## The mean nearest-neighbour distance and formation energy of crystals that contain tantalum

Below are calculated values for 10 crystals that contain tantalum. The table gives the mean nearest-neighbour distance and formation energy, computed with r2SCAN in VASP. The mean atomic mass is not a result of the calculations. It follows from the formula.

| crystal | structure | mean nearest-neighbour distance (Å) | formation energy (eV/atom) | mean atomic mass (u) |
|---|---|---|---|---|
| Ta2Al5Ag | P4/mmm | 2.75 | −0.1137 | 75.58 |
| HfTa2CN2 | P3m1 | 2.21 | −1.1828 | 96.74 |
| HfTa2NbV2C4 | Pc | 2.14 | −0.6734 | 78.32 |
| LaTaO4 | P2_1/c | 2.03 | −3.4595 | 63.98 |
| TaO4 | P4/mcc | 1.62 | −1.2233 | 48.99 |
| Ti4Ta2WMoSi8 | Amm2 | 2.61 | −0.3260 | 66.11 |
| Ta2O5 | Cmmm | 1.94 | −3.1006 | 63.13 |
| TiTaNbAl9 | Cm | 2.70 | −0.4344 | 47.05 |
| Ta4GeSnC4 | P3m1 | 2.14 | 0.0804 | 96.32 |
| HfTa4C5 | Immm | 2.24 | −0.8316 | 96.23 |

As a tendency, the formation energy is higher in crystals whose mean nearest-neighbour distance is larger. Compare TiTaNbAl9 with Ta4GeSnC4. The mean nearest-neighbour distance is 2.70 Å for TiTaNbAl9 and 2.14 Å for Ta4GeSnC4. The formation energy is −0.4344 eV/atom for TiTaNbAl9 and 0.0804 eV/atom for Ta4GeSnC4, so it is lower for the crystal with the larger mean nearest-neighbour distance. The largest mean nearest-neighbour distance belongs to Ta2Al5Ag, at 2.75 Å. The smallest belongs to TaO4, at 1.62 Å.